### Crystals of three elements: band gap and effective hole mass

The table lists the band gap and effective hole mass of 6 crystals of three elements. All values were calculated with PBE in CP2K 2026.2. All geometries had been optimized with PBEsol before this work.

| crystal | band gap (eV) | hole mass (mₑ) |
|---|---|---|
| Ce2HfO6 (P-3m1) | 1.85 | 1.8 |
| Ba4As2O (I4/mmm) | 0.67 | 0.3 |
| Al2InSb3 (Cm) | 0.69 | 0.1 |
| Cd5TeSe4 (I-4m2) | 0.47 | 0.1 |
| TiSi3O8 (Immm) | 1.74 | 1.5 |
| AlGa4P5 (R3m) | 1.61 | 0.2 |

A trend links the two properties. When the effective hole mass is larger, the band gap is usually larger as well. An exception is Ba4As2O. Its effective hole mass of 0.3 mₑ is larger than the 0.1 mₑ of Al2InSb3. Its band gap of 0.67 eV is smaller than the 0.69 eV of Al2InSb3. For band gap, Ce2HfO6 stands at the top with 1.85 eV. Cd5TeSe4 stands at the bottom with 0.47 eV. Band gaps from PBE are usually smaller than measured ones.